Calculations with PBEsol in the unnamed code gave the minimum direct gap, maximum zone-centre phonon frequency without LO shift and effective hole mass of 11 crystals of three elements. The table below shows the results.

```
crystal,structure,minimum direct gap (eV),"max. phonon at Γ, no LO shift (cm⁻¹)",hole mass (mₑ)
ScAlO3,R-3c,4.00,749,0.924
ScGa3C3,P6_3/mmc,1.54,694,0.345
ScIn3C3,P6_3/mmc,0.43,641,0.178
GaAlP2,P3m1,1.51,459,0.325
LiNbS3,R3c,0.67,446,0.633
Li9BiSb2,Immm,0.69,399,0.252
GaAlAs2,P3m1,0.81,375,0.167
GaIn5P6,P3m1,0.44,356,0.149
Rb2PtCl6,Fm-3m,1.79,339,2.587
Zn3HgS4,P3m1,0.83,338,0.394
MgZnSe2,R3m,1.58,323,0.336
```

- Among these crystals, the maximum zone-centre phonon frequency without LO shift is highest for ScAlO3 and lowest for MgZnSe2. The values are 749 cm⁻¹ and 323 cm⁻¹.
- The maximum zone-centre phonon frequency without LO shift does not follow the effective hole mass in any clear way here.
- The mean maximum zone-centre phonon frequency without LO shift is 695 cm⁻¹ for the 3 crystals that contain scandium. It is 379 cm⁻¹ for the rest.